## Results for crystals of space group Cm: band gaps

The table lists the band gaps of 12 crystals of space group Cm, calculated with PBEsol+D3 in SIESTA 5.4.2. All calculations use structures previously relaxed with r2SCAN. No calculation enters the mean atomic mass, which the formula alone fixes.

```
crystal,mean atomic mass (u),band gap (eV)
AlIn6As7,88.60,0.00
Ga3AlN4,36.52,2.45
MgZnO2,30.42,1.91
GaIn4Sb3As2,104.41,0.00
Al2GaSb2P,66.36,0.76
Al2GaAs2P,50.75,1.37
Mg3ZnCd2Te6,94.06,1.39
Al2PN,24.74,2.14
La4SeS3O4,66.23,1.09
Zn5HgTe6,107.76,0.92
AlGa3As3P,61.49,1.04
Ga3InN4,47.50,1.02
```

Averaged over the 3 crystals that contain indium, the band gap is 0.34 eV, against 1.45 eV for the rest. Crystals with a higher mean atomic mass mostly have a smaller band gap. Mg3ZnCd2Te6 and Ga3InN4 run against this tendency: Mg3ZnCd2Te6 has the higher mean atomic mass (94.06 u against 47.50 u), yet its band gap is larger, 1.39 eV against 1.02 eV.